Listed are 13 crystals that contain sulfur and their mean nearest-neighbour distance, density and band gap. The calculations used PBE and were carried out in GPAW.

```
crystal,structure,mean nearest-neighbour distance (Å),density (g/cm³),band gap (eV)
In2CuAgSe2S2,P-4,2.46,5.13,0.00
Mg2Zn3SnSe3S3,P31m,2.48,3.91,0.85
CsW2S6,Fd-3m,2.55,4.58,0.00
Cu2H2SO,Pm,1.49,4.13,0.00
Hf3P2SeS2,Amm2,2.57,7.70,0.00
Cu2AgTeS3Cl,Cm,2.36,4.63,0.82
Sc2CS,R3m,2.22,2.78,0.80
Hg2SeS,P-4m2,2.64,7.36,0.00
K2S,antifluorite,3.23,1.76,2.33
Zn3Hg3Te2Se3S,P31m,2.56,6.49,0.00
HfWS8,P422,2.27,5.32,0.00
Zn3Te2S,P3m1,2.51,5.12,0.41
GeBi2Te2S2,I-4m2,2.86,6.72,0.00
```

The density ranges from 1.76 g/cm³ for K2S to 7.70 g/cm³ for Hf3P2SeS2. There is a broad trend in the table. A larger band gap tends to go with a lower density, though not in every case. Not every crystal fits. Zn3Te2S has the larger band gap (0.41 eV, against 0.00 eV for Cu2H2SO) but the higher density (5.12 g/cm³, against 4.13 g/cm³). Taken as a group, the 5 crystals that contain selenium have a mean density of 6.12 g/cm³. The remaining crystals have a mean of 4.38 g/cm³. With PBE, volumes are usually a little too large, which makes densities a little too low. Such calculations leave open whether every one of these crystals can be made. Some of them exist only on paper.